The table lists the change in volume per atom and distance to the site's neighbours of 13 point defects in crystals that contain tellurium, calculated with rev-vdW-DF2 in CP2K 2026.2.

```
crystal     crystal structure                      defect  change in volume (%)  mean distance to neighbours (Å)
SnSb2Te4                 R-3m                     6.25% P                  -2.6                             2.71
BiSbTe3                  P3m1                     3.7% As                  -1.0                             3.11
PdTe2                    Pa-3  As-doped, cell of 24 atoms                  -1.4                             2.69
Cs2Te3                 Cmc2_1                      25% Ba                  -6.6                             3.74
ZnCu2GeTe4                I-4  Li-doped, cell of 40 atoms                  -0.2                             2.67
MoTe2                P6_3/mmc                    6.25% Sb                  -1.2                             2.78
GaAgTe2                 I-42d                    12.5% Hg                   1.0                             2.85
HfTeSe                  P-6m2                      25% Ta                  -2.7                             2.83
ZrTeSe                  P-6m2                    12.5% As                   0.7                             2.65
WMoTe4                  P-3m1  Bi-doped, cell of 36 atoms                   3.1                             3.07
ZrPtTeS3                 P3m1                    16.7% As                   0.6                             2.50
Ge2Sb2Te5               P-3m1                      25% Sn                  -0.7                             3.18
Ge2TeS                     Pm                    12.5% Sb                  -0.9                             2.94
```

Across the table, Cs2Te3 with 25% Ba is at the top end of the distance to the site's neighbours range with 3.74 Å, and ZrPtTeS3 with 16.7% As is at the bottom end with 2.50 Å. Knowing the change in volume per atom of a crystal here says little about its distance to the site's neighbours.